Data on crystals that contain oxygen: effective hole mass, volume per atom and band gap

Calculations with PBEsol+U in SIESTA gave the effective hole mass, volume per atom and band gap listed here for 11 crystals that contain oxygen. The column of mean atomic mass is derived from the formula alone and involves no calculation.

| crystal | structure | mean atomic mass (u) | hole mass (mₑ) | volume per atom (Å³) | band gap (eV) |
|---|---|---|---|---|---|
| Li6ZnO4 | P4_2/nmc | 16 | 1.74 | 9.1 | 3.612 |
| SiGeO4 | Cmmm | 27 | 1.26 | 8.8 | 2.551 |
| Li6HgO4 | P4_2/nmc | 28 | 1.97 | 10.2 | 1.932 |
| MgMoO4 | Cmcm | 31 | 1.40 | 13.2 | 3.787 |
| MgTaVO6 | Cm | 39 | 2.19 | 11.7 | 2.526 |
| HfSiO4 | Cmmm | 45 | 1.65 | 10.1 | 1.689 |
| MgWO4 | Cmcm | 45 | 1.46 | 13.3 | 4.594 |
| NaReO4 | I4_1/a | 46 | 2.87 | 13.6 | 3.496 |
| ScIn2Cu3O6 | P-3m1 | 47 | 5.31 | 13.5 | 0.568 |
| Ta2MoO8 | Cmm2 | 53 | 2.29 | 13.8 | 0.990 |
| BaSrCu4O4 | I-4m2 | 54 | 3.48 | 15.4 | 2.014 |

The largest volume per atom in the table belongs to BaSrCu4O4, at 15.4 Å³, and the smallest to SiGeO4, at 8.8 Å³. Across the table, the volume per atom tends to be larger in crystals whose mean atomic mass is higher. The tendency does not hold for HfSiO4 and MgMoO4. Although the mean atomic mass of HfSiO4, 45 u, is higher than that of MgMoO4, 31 u, its volume per atom of 10.1 Å³ is smaller than the 13.2 Å³ of MgMoO4.